# Mean nearest-neighbour distance, surface energy and band gap in a set of films with (11-20) faces

For 12 films with (11-20) faces, I calculated mean nearest-neighbour distance, surface energy and band gap with PBE in VASP, and the table collects them.

```
crystal	crystal structure	film	mean nearest-neighbour distance (Å)	surface energy (J/m²)	band gap (eV)
SrAuBi(11-20)	P6_3/mmc	7.3 Å	2.964	0.6	0.000
InAg2(11-20)	R-3m	7.8 Å	2.865	0.5	0.000
AgBiAsI(11-20)	P3m1	6.4 Å	2.749	0.3	0.000
In2SbP(11-20)	P3m1	6.7 Å	2.636	0.3	0.733
AlGaSbAs(11-20)	R3m	8.4 Å	2.525	0.5	0.876
ZnPtAs2(11-20)	R3m	8.2 Å	2.452	0.2	0.000
GaInAsP(11-20)	P3m1	6.2 Å	2.438	0.5	1.072
Al4CoRh(11-20)	R-3m	6.1 Å	2.419	1.4	0.000
Si4GePb(11-20)	P3m1	6.1 Å	2.411	0.7	0.000
CaClF(11-20)	P6_3/mmc	3.9 Å	2.392	0.3	5.430
Mg2ZnCdS4(11-20)	P3m1	8.1 Å	2.383	0.4	2.602
ZnS(11-20)	P6_3mc	3.8 Å	2.265	0.3	3.002
```

Mostly, the crystals with a larger band gap show a smaller mean nearest-neighbour distance. AlGaSbAs(11-20) goes against this: its band gap is larger than that of Si4GePb(11-20) (0.876 eV against 0.000 eV), yet its mean nearest-neighbour distance is larger, 2.525 Å against 2.411 Å.